The following table reports calculated Fermi velocity and density of states near the Fermi level for 13 crystals of two elements. The calculations were made with revPBE, and PySCF 2.15.1 was used throughout. All structures used here were first relaxed with PBE. The mean atomic mass given in the table is determined by the composition alone and does not derive from the calculations.

```
crystal    structure  mean Fermi velocity (×10⁵ m/s)  mean atomic mass (u)  DOS within 0.2 eV of the Fermi level (states/eV per atom)
ErS      zinc blende                           0.207                  99.7                                                      7.544
HoS        rock salt                           1.209                  98.5                                                      2.071
TiNi       CsCl type                           3.337                  53.3                                                      1.413
ZnPt3     Cu3Au type                           3.875                 162.7                                                      0.956
BaCu       CsCl type                           5.350                 100.4                                                      0.922
AlRu       CsCl type                           5.509                  64.0                                                      0.801
FeO        rock salt                           3.051                  35.9                                                      0.670
YS         rock salt                           8.909                  60.5                                                      0.447
AgSn            Pmmn                           9.311                 113.3                                                      0.390
AgPb       CsCl type                          11.386                 157.5                                                      0.354
ZnAl            R-3m                          14.182                  46.2                                                      0.328
Pt3Pb     Cu3Au type                           2.901                 198.1                                                      0.310
AgAu            R-3m                          13.526                 152.4                                                      0.283
```

The density of states near the Fermi level generally decreases as the Fermi velocity increases. Where the Fermi velocity is higher, the density of states near the Fermi level is for the most part lower. An exception is found in AlRu and Pt3Pb. The Fermi velocity of AlRu is higher (5.509 ×10⁵ m/s against 2.901 ×10⁵ m/s), but its density of states near the Fermi level, at 0.801 states/eV per atom, is higher than that of Pt3Pb, at 0.310 states/eV per atom. The 3 crystals that contain silver have a mean Fermi velocity of 11.408 ×10⁵ m/s, while the remaining crystals have a mean of 4.853 ×10⁵ m/s.